Calculated values of density, lattice parameter a and band gap are given for 7 crystals of space group P6_3/mmc that contain antimony. The calculations used PBE in GPAW 26.7.0.

| crystal | density (g/cm³) | a (Å) | band gap (eV) |
|---|---|---|---|
| Hf3Sb | 12.6 | 6.23 | 0.00 |
| Li3Sb | 3.0 | 4.69 | 0.51 |
| K3Sb | 2.3 | 6.11 | 0.41 |
| SiSb | 4.6 | 4.74 | 0.00 |
| Na3Sb | 2.7 | 5.37 | 0.41 |
| Li2MgSb | 3.0 | 4.94 | 0.00 |
| NiSb | 7.0 | 4.36 | 0.00 |

In this table the density and the lattice parameter a show no clear relation. The lattice parameter a of Hf3Sb is the largest in the table, at 6.23 Å, and that of NiSb the smallest, at 4.36 Å.

With PBE, calculated band gaps are generally underestimated relative to measurement. Slightly too large volumes, and hence slightly too low densities, are typical of PBE.